For 6 crystals that contain tellurium, the band gap, elastic constant C12 and elastic constant C11 were calculated at the LDA level using VASP 6.6.1. The results are collected in the following table.

```json
[
  {"crystal": "MgTe", "structure": "wurtzite", "band gap (eV)": 2.4, "C12 (GPa)": 33.0, "C11 (GPa)": 55},
  {"crystal": "Mg2GaAgTe4", "structure": "I-42m", "band gap (eV)": 1.2, "C12 (GPa)": 40.2, "C11 (GPa)": 58},
  {"crystal": "Ag2Te", "structure": "antifluorite", "band gap (eV)": 0.0, "C12 (GPa)": 76.4, "C11 (GPa)": 69},
  {"crystal": "MgZnTe2", "structure": "R3m", "band gap (eV)": 1.3, "C12 (GPa)": 32.8, "C11 (GPa)": 72},
  {"crystal": "HgTe", "structure": "rock salt", "band gap (eV)": 0.0, "C12 (GPa)": 42.4, "C11 (GPa)": 115},
  {"crystal": "CeTe", "structure": "rock salt", "band gap (eV)": 0.0, "C12 (GPa)": 0.9, "C11 (GPa)": 187}
]
```

Averaged over the 3 crystals that contain magnesium, the band gap is 1.6 eV, compared with 0.0 eV for the remaining crystals. A higher elastic constant C11 mostly goes with a smaller band gap in this table. Compare MgZnTe2 and Mg2GaAgTe4: the elastic constant C11 is 72 GPa for MgZnTe2 and 58 GPa for Mg2GaAgTe4, so MgZnTe2 has the higher elastic constant C11. Its band gap, however, is larger: 1.3 eV against 1.2 eV. It is known that LDA usually gives band gaps smaller than those measured.